**Density of states near the Fermi level and outward shift of the neighbours of point defects in crystals that contain phosphorus**

Collected below are 6 point defects in crystals that contain phosphorus and their density of states near the Fermi level and outward shift of the neighbours, each value the result of a PBEsol calculation in Quantum ESPRESSO 7.5.

```
crystal	crystal structure	defect	DOS within 0.4 eV of the Fermi level (states/eV per atom)	mean outward shift of neighbours (Å)
In2BP2N	P3m1	N-on-P antisite (4-fold site), cell of 24 atoms	0.085	-0.3
SiP2	Pa-3	Si vacancy, cell of 23 atoms	0.306	-0.1
ZrRuP	P-62m	Zr vacancy, cell of 26 atoms	0.484	0.0
Ti5P4C	R-3m	Ti vacancy (site 3 of 3), cell of 29 atoms	0.460	0.0
AlGaPN	Pmm2	Ga-on-P antisite, cell of 32 atoms	0.151	0.1
RbTiPBr2	P-6m2	Br-on-P antisite, cell of 35 atoms	0.261	0.2
```

No clear pattern links outward shift of the neighbours and density of states near the Fermi level among these crystals. The Zr vacancy in ZrRuP tops the list for density of states near the Fermi level with 0.484 states/eV per atom, while the N-on-P antisite in In2BP2N comes last with 0.085 states/eV per atom.